For 15 crystals that contain magnesium we collect here the volume per atom and density, obtained from calculations with PET-OMat-S in UPET. Only the mean atomic mass is not a calculated quantity here. It is determined by the chemical formula.

```
crystal     structure  mean atomic mass (u)  volume per atom (Å³)  density (g/cm³)
Mg4SnTeSe4        R3m                 65.94                23.355             4.69
Mg3Zn2S5         Immm                 36.40                17.406             3.47
K2Mg3Ga3          R3m                 45.03                23.961             3.12
MgAgN        P6_3/mmc                 48.73                14.624             5.53
MgZn2CdS4          Cm                 49.46                22.355             3.67
MgCo6P4         P-6m2                 45.62                11.369             6.66
Mg2PtSi      P6_3/mmc                 67.94                17.182             6.57
Mg4N            Pm-3m                 22.25                17.159             2.15
MgHg2Te3         Imm2                134.71                36.048             6.21
LiMgBi         P4/nmm                 80.08                23.485             5.66
MgSiN2           Ima2                 20.10                12.009             2.78
SrMg2CdH8       P-3m1                 21.39                12.435             2.86
MgCoO2         P4/mmm                 28.81                10.032             4.77
MgCdSnO3         Pmm2                 50.57                18.250             4.60
Mg5Cd2O7         C2/m                 32.74                10.937             4.97
```

In this set, no crystal exceeds MgHg2Te3 in volume per atom (36.048 Å³), and none falls below MgCoO2 (10.032 Å³). As a rule, crystals with a larger volume per atom also tend to have a higher mean atomic mass, though the tendency is not strict.

The tendency breaks down for K2Mg3Ga3 and Mg2PtSi: K2Mg3Ga3 has the larger volume per atom of the two (23.961 Å³ against 17.182 Å³), yet its mean atomic mass (45.03 u) is lower than that of Mg2PtSi (67.94 u). For Mg4N and MgCo6P4, the volume per atom values are 17.159 Å³ and 11.369 Å³, respectively, so Mg4N has the larger volume per atom. Its mean atomic mass of 22.25 u is nevertheless lower than the 45.62 u of MgCo6P4, which again goes against the tendency. Averaged over the 3 crystals that contain oxygen, the volume per atom is 13.073 Å³, compared with 19.282 Å³ for the remaining ones. Whether every crystal listed here can be made is not something these calculations can answer, and some are known only on paper.